Computed lattice parameter a, lattice parameter b and effective electron mass of crystals of space group P2/m that contain fluorine

The table lists lattice parameter a, lattice parameter b and effective electron mass for 6 crystals of space group P2/m that contain fluorine, calculated at the PBE level with GPAW. The mean atomic mass is not a calculated result but follows from the formula.

| crystal | mean atomic mass (u) | a (Å) | b (Å) | electron mass (mₑ) |
|---|---|---|---|---|
| CdCuF3 | 46.6 | 4.2813 | 3.59 | 0.832 |
| SrCuF3 | 41.6 | 4.6715 | 3.99 | 0.958 |
| CaCuF3 | 32.1 | 4.3670 | 3.66 | 1.004 |
| Mn3ZnF8 | 31.8 | 4.9157 | 3.31 | 0.494 |
| MgCuF3 | 29.0 | 3.8544 | 3.14 | 0.957 |
| Na5AgF6 | 28.1 | 5.8371 | 3.34 | 0.695 |

- A higher mean atomic mass generally goes with a larger lattice parameter b across these crystals.
- Compare CdCuF3 with SrCuF3: the mean atomic mass is 46.6 u against 41.6 u, while the lattice parameter b is 3.59 Å against 3.99 Å, so the lattice parameter b of CdCuF3 is smaller despite its higher mean atomic mass.
- Among these crystals, the largest lattice parameter b belongs to SrCuF3 and the smallest lattice parameter b to MgCuF3.
- The lattice parameter b increases steadily through MgCuF3 3.14 Å, CaCuF3 3.66 Å, SrCuF3 3.99 Å, where a single element descends its group.